VASP 6.6.1 calculations at the r2SCAN level were carried out for 10 crystals that contain oxygen, and the resulting band gaps are tabulated below. Prior to these calculations, all structures were relaxed using PBE. The column of mean atomic masses is taken from the formulas and does not stem from the calculations.

```
crystal,structure,mean atomic mass (u),band gap (eV)
ZnIn2SnO6,P-6m2,51.0,0.000
TaVO4,Cmmm,49.3,0.000
Zr2NbSiO8,P-4m2,36.0,0.000
NbSnPb2O6,P4/mmm,72.2,0.000
Sr2FeOsO6,P4/mmm,51.7,0.000
WMoO6,Cmm2,47.0,1.390
ScNbO4,Cmmm,33.6,2.499
Ba3SrBr4O2,Cm,85.1,3.791
Ta2Zn2O7,C2/m,55.0,3.853
Zr3HfO8,I-42m,48.3,4.668
```

The mean atomic mass and the band gap do not appear to be related in any clear way here.

Calculations of this kind do not show whether all of these crystals can be made. Some of them exist only on paper.